Calculated mean nearest-neighbour distance, shear modulus and bulk modulus of crystals of space group Cm that contain selenium

Values of mean nearest-neighbour distance, shear modulus and bulk modulus are given for 16 crystals of space group Cm that contain selenium. All were calculated with Stillinger-Weber in LAMMPS.

| crystal | mean nearest-neighbour distance (Å) | shear modulus (GPa) | bulk modulus (GPa) |
|---|---|---|---|
| ZnCd6Te6Se | 2.710 | 21.22 | 45.5 |
| Cd2Hg3Te3Se2 | 2.682 | 18.62 | 45.9 |
| ZnCdHg3Te4Se | 2.674 | 17.49 | 46.1 |
| Cd7Te5SeS | 2.687 | 23.03 | 46.2 |
| ZnCd5Te3Se3 | 2.634 | 25.27 | 50.9 |
| HgCdSe2 | 2.624 | 24.53 | 52.6 |
| ZnCdHg4Se6 | 2.557 | 22.29 | 54.6 |
| Cd5SeS4 | 2.534 | 39.25 | 59.5 |
| Cd7HgSe2S6 | 2.536 | 36.38 | 59.7 |
| Hg5SeS4 | 2.545 | 22.99 | 64.7 |
| Zn2Cd2HgSeS4 | 2.436 | 34.02 | 69.6 |
| Zn3Cd3SeS5 | 2.408 | 36.79 | 70.2 |
| Zn5CdTe2Se3S | 2.474 | 32.31 | 73.0 |
| Zn3CdSeS3 | 2.390 | 36.06 | 79.4 |
| Zn5SeS4 | 2.358 | 28.60 | 82.1 |
| Zn4TeSeS2 | 2.413 | 34.73 | 84.7 |

ZnCdHg3Te4Se has the lowest shear modulus in the table, at 17.49 GPa. The highest shear modulus, 39.25 GPa, is found for Cd5SeS4. The table shows a tendency for the mean nearest-neighbour distance to be smaller in crystals whose shear modulus is higher. Against the trend, Cd5SeS4, although its shear modulus (39.25 GPa) is higher than that of Zn5SeS4 (28.60 GPa), has a mean nearest-neighbour distance of 2.534 Å, which is larger than the 2.358 Å of Zn5SeS4. Down the group, the shear modulus neither rises nor falls throughout: Zn5SeS4 28.60 GPa, Cd5SeS4 39.25 GPa, Hg5SeS4 22.99 GPa.